Here you will find calculated values of the minimum direct gaps for 7 crystals of two elements. The calculations were done with RPBE in GPAW. The crystal structures had been relaxed with PBE before these calculations were made. The mean atomic mass needs no calculation. It is given by the formula of each crystal.

| crystal | structure | minimum direct gap (eV) | mean atomic mass (u) |
|---|---|---|---|
| AgCl | rock salt | 3.04 | 71.66 |
| TeO3 | Pnma | 1.13 | 43.90 |
| TeSe2 | P4_32_12 | 0.92 | 95.18 |
| SiC | zinc blende | 4.61 | 20.05 |
| TeO2 | P4_32_12 | 2.76 | 53.20 |
| Si3N4 | P31c | 4.81 | 20.04 |
| SrH2 | Pnma | 4.00 | 29.88 |

The mean atomic mass and the minimum direct gap tend to run in opposite directions here: a higher mean atomic mass usually comes with a smaller minimum direct gap. Compare AgCl with TeO3. Although AgCl has the higher mean atomic mass (71.66 u, against 43.90 u for TeO3), its minimum direct gap of 3.04 eV is larger than the 1.13 eV of TeO3. The 3 crystals that contain tellurium have a mean minimum direct gap of 1.60 eV, and the others one of 4.12 eV. The minimum direct gap ranges from 0.92 eV for TeSe2 to 4.81 eV for Si3N4.